Values of electron affinity and minimum direct gap for a set of films with (11-20) faces

For 13 films with (11-20) faces, I calculated the electron affinity and minimum direct gap with HSE06 in VASP, and the results are in the table below. The crystal structures were relaxed with PBE before these calculations.

```
crystal	crystal structure	film	electron affinity (eV)	minimum direct gap (eV)
AlGa2SbP2(11-20)	P3m1	4.1 Å	3.40	2.57
AlAs(11-20)	wurtzite	4.0 Å	3.44	2.86
MgCdS2(11-20)	P3m1	6.2 Å	3.32	3.55
Al3AsP2(11-20)	P3m1	3.9 Å	3.47	3.05
LuYSe2F2(11-20)	R-3m	8.1 Å	2.66	3.40
HgZnTe2(11-20)	R3m	11.3 Å	4.06	1.48
HgCdTe2(11-20)	P3m1	11.7 Å	4.14	1.51
ScCuS2(11-20)	P3m1	5.6 Å	3.60	2.18
Mg5Se2S3(11-20)	R3m	4.1 Å	2.98	3.92
In3As2P(11-20)	P3m1	8.6 Å	3.86	1.56
TiHgN2(11-20)	P3m1	6.9 Å	2.76	2.41
SnC(11-20)	wurtzite	3.6 Å, H-capped	1.41	4.92
ZnBeO2(11-20)	P3m1	5.9 Å	3.07	4.23
```

Broadly speaking, a crystal with a larger electron affinity has a smaller minimum direct gap, but the pattern is not strict. MgCdS2(11-20) doesn't follow this. Its electron affinity is larger than that of TiHgN2(11-20) (3.32 eV against 2.76 eV), yet its minimum direct gap, 3.55 eV, is larger than the 2.41 eV of TiHgN2(11-20). Another case is ZnBeO2(11-20), which has a larger electron affinity than LuYSe2F2(11-20) (3.07 eV vs. 2.66 eV) and still ends up with a larger minimum direct gap: 4.23 eV, compared with 3.40 eV for LuYSe2F2(11-20). In terms of minimum direct gap, the range runs from 1.48 eV for HgZnTe2(11-20) up to 4.92 eV for SnC(11-20).